# Results for crystals that contain gallium: shear modulus and longitudinal speed of sound

With VASP, the shear modulus and longitudinal speed of sound were computed at the PBEsol level for 10 crystals that contain gallium, which are collected in the following table.

| crystal | structure | shear modulus (GPa) | longitudinal speed of sound (km/s) |
|---|---|---|---|
| Al2GaInN4 | P2/m | 143.54 | 8.15 |
| TaGaPt | half-Heusler | 75.64 | 4.64 |
| Ga3BAs4 | P-43m | 52.49 | 5.32 |
| GaB2Sb3 | P3m1 | 44.81 | 4.80 |
| AlGa2In3P6 | Pm | 40.08 | 5.50 |
| LaGa2Ag3O6 | C2/m | 37.73 | 4.99 |
| Al3GaSb2As2 | Cmm2 | 33.81 | 4.93 |
| Ga2In3As5 | Imm2 | 31.55 | 4.31 |
| Al2GaInSb4 | Pm | 26.24 | 4.15 |
| GaCu2BiO4 | P-3m1 | 25.93 | 4.58 |

Among the listed crystals, the longitudinal speed of sound of Al2GaInN4 is highest and that of Al2GaInSb4 is lowest, with 8.15 km/s and 4.15 km/s respectively. For most crystals in the table, a higher longitudinal speed of sound is accompanied by a higher shear modulus.

One deviation is found for AlGa2In3P6 and TaGaPt. The longitudinal speed of sound is 5.50 km/s for AlGa2In3P6 and 4.64 km/s for TaGaPt, while the shear modulus is 40.08 GPa and 75.64 GPa, so the shear modulus of AlGa2In3P6 is lower despite its higher longitudinal speed of sound. Another exception is given by LaGa2Ag3O6 and GaB2Sb3. Although the longitudinal speed of sound of LaGa2Ag3O6 is higher than that of GaB2Sb3 (4.99 km/s against 4.80 km/s), the shear modulus of LaGa2Ag3O6 is lower (37.73 GPa against 44.81 GPa). TaGaPt and GaCu2BiO4 have nearly the same longitudinal speed of sound (4.64 km/s and 4.58 km/s), but clearly different values of the shear modulus (75.64 GPa and 25.93 GPa).

It is not shown by calculations of this type that all of these crystals can be made. Some have so far only been described on paper.